Notes on density of states near the Fermi level and mean nearest-neighbour distance of films with (001) faces

I used the unnamed code with PBEsol to calculate the density of states near the Fermi level and mean nearest-neighbour distance of the 9 films with (001) faces in this table.

```
crystal	crystal structure	film	DOS within 0.2 eV of the Fermi level (states/eV per atom)	mean nearest-neighbour distance (Å)
TiN(001)	rock salt	6.3 Å	0.4	2.0409
LaMnSi2(001)	Cmcm	6.0 Å	0.6	2.5229
Mg2ZnSi2(001)	P2/c	16.7 Å	0.2	2.5572
ThRu2B2(001)	Fddd	10.0 Å	0.4	2.1812
ZrRuP(001)	Pnma	3.6 Å	0.7	2.3949
TiSiGe(001)	P2/c	6.0 Å	0.7	2.5007
Mn2Fe3(001)	–	13 Å, Mn at the surface	1.1	2.3873
HfTiSi4(001)	C2/m	19.2 Å	0.3	2.4976
Al2CoNi(001)	P2_1	9.1 Å	0.6	2.3604
```

I get the largest mean nearest-neighbour distance for Mg2ZnSi2(001), at 2.5572 Å, and the smallest mean nearest-neighbour distance for TiN(001), at 2.0409 Å. There is no clear tendency linking mean nearest-neighbour distance and density of states near the Fermi level among these entries.